Crystals of four elements: shear modulus, Poisson's ratio and elastic constant C33

The table below contains 11 crystals of four elements. For each of them it gives the shear modulus, Poisson's ratio and elastic constant C33, which were calculated with MACE-MPA-0 using MACE.

```
crystal      structure  shear modulus (GPa)  Poisson's ratio  C33 (GPa)
TiMoCN            P3m1                  116           0.3376        551
ScAlGa2N4          R3m                  117           0.2727        450
TaInSi2O8        I-4m2                   80           0.3330        407
FeNi2TeO6           R3                   65           0.3401        293
GaAg2BiO4        P-3m1                   23           0.3913        273
BaSn2PbO6       P4/mmm                   79           0.2582        248
Sc3Zn2InO8        R-3m                   64           0.3125        244
Sr2ZrHfO6         P4mm                   61           0.3118        207
Mn4AlGaC2        P-6m2                   84           0.2231        203
LiCuIr2O6           R3                   54           0.3607        165
Mg6CdTe5Se2        R3m                   13           0.3452         67
```

Looking at the Poisson's ratio and the shear modulus side by side, one tends to fall as the other rises. TiMoCN and BaSn2PbO6 go against this tendency. The Poisson's ratio of TiMoCN (0.3376) is higher than that of BaSn2PbO6 (0.2582), yet its shear modulus (116 GPa) is higher than the shear modulus of BaSn2PbO6 (79 GPa). The same kind of exception appears for ScAlGa2N4 and Mn4AlGaC2. Although ScAlGa2N4 has the higher Poisson's ratio, with 0.2727 against 0.2231, the shear modulus of ScAlGa2N4 is higher, at 117 GPa compared with 84 GPa for Mn4AlGaC2. The highest Poisson's ratio in the table belongs to GaAg2BiO4, at 0.3913. The lowest belongs to Mn4AlGaC2, at 0.2231.